Defect formation energy, outward shift of the neighbours, gap between filled and empty levels and maximum shift of a host atom of point defects in crystals that contain cadmium

Below are the defect formation energy, outward shift of the neighbours, gap between filled and empty levels and maximum shift of a host atom of 16 point defects in crystals that contain cadmium. We calculated them with PBEsol, using VASP 6.6.1.

| crystal | crystal structure | defect | defect formation energy (eV) | mean outward shift of neighbours (Å) | gap between filled and empty levels (eV) | max. shift of a host atom (Å) |
|---|---|---|---|---|---|---|
| Ga2CdO4 | spinel | Cd vacancy, cell of 27 atoms | 5.471 | 0.0 | 0.0 | 0.07 |
| CdPb2SeS2 | P3m1 | S vacancy (next to 6 Pb), cell of 23 atoms | 1.995 | -0.1 | 0.4 | 0.09 |
| MgCdF4 | P4/mmm | Cd-on-Mg antisite, cell of 24 atoms | 3.781 | 0.1 | 3.5 | 0.11 |
| CdCu2GeSe4 | I-42m | Cu-on-Ge antisite, cell of 32 atoms | 1.037 | -0.1 | 0.0 | 0.14 |
| ZnCdSn2O6 | R3 | Zn-on-Cd antisite, cell of 40 atoms | -0.345 | -0.1 | 1.2 | 0.15 |
| CdCu2SiSe4 | I-4 | Cu vacancy (site 2 of 2), cell of 31 atoms | 0.326 | -0.1 | 0.0 | 0.16 |
| MgZn2Cd2S5 | R3m | Zn-on-Cd antisite (site 2 of 2), cell of 30 atoms | -0.454 | -0.2 | 1.5 | 0.16 |
| Cd3HgSe4 | R3m | Se-on-Hg antisite, cell of 32 atoms | 1.684 | 0.0 | 0.1 | 0.20 |
| Zn2CdO3 | Cm | Cd-on-Zn antisite (site 2 of 4), cell of 36 atoms | 1.045 | 0.2 | 0.1 | 0.21 |
| Cd2AsP3 | C2 | P-on-Cd antisite, cell of 24 atoms | 2.111 | -0.1 | 0.0 | 0.23 |
| ZnIn4CdO8 | F-43m | In vacancy, cell of 27 atoms | 8.496 | 0.2 | 0.0 | 0.26 |
| CaCdF4 | R-3m | F vacancy (next to 3 Ca and 1 Cd), cell of 23 atoms | 5.233 | 0.1 | 0.0 | 0.26 |
| Mg2ZnCdO4 | Pm | Mg vacancy (site 2 of 2), cell of 31 atoms | 8.613 | 0.2 | 0.0 | 0.42 |
| CdHgSeS | R3m | Hg-on-S antisite, cell of 28 atoms | 2.966 | 0.3 | 0.1 | 0.47 |
| CdS | R3m | S vacancy, −0.75% biaxial strain in the (111) plane, cell of 31 atoms | 1.359 | -0.3 | 1.8 | 0.58 |
| Mg3Cd3Se2S4 | Cm | S vacancy (site 4 of 4), cell of 35 atoms | 2.493 | -0.1 | 0.8 | 1.06 |

Crystals with a higher defect formation energy tend to have a larger outward shift of the neighbours as well. The rule is not strict. The S vacancy in Mg3Cd3Se2S4 is an exception. Its defect formation energy is higher than that of the Cd-on-Zn antisite in Zn2CdO3 (2.493 eV against 1.045 eV). Yet its outward shift of the neighbours is smaller: -0.1 Å against 0.2 Å. With 1.037 eV and 1.045 eV, the Cu-on-Ge antisite in CdCu2GeSe4 and the Cd-on-Zn antisite in Zn2CdO3 are nearly level in defect formation energy. In outward shift of the neighbours they differ clearly: -0.1 Å against 0.2 Å. We treat neutral defects only. Their energies refer to exchange of atoms with the pure elements.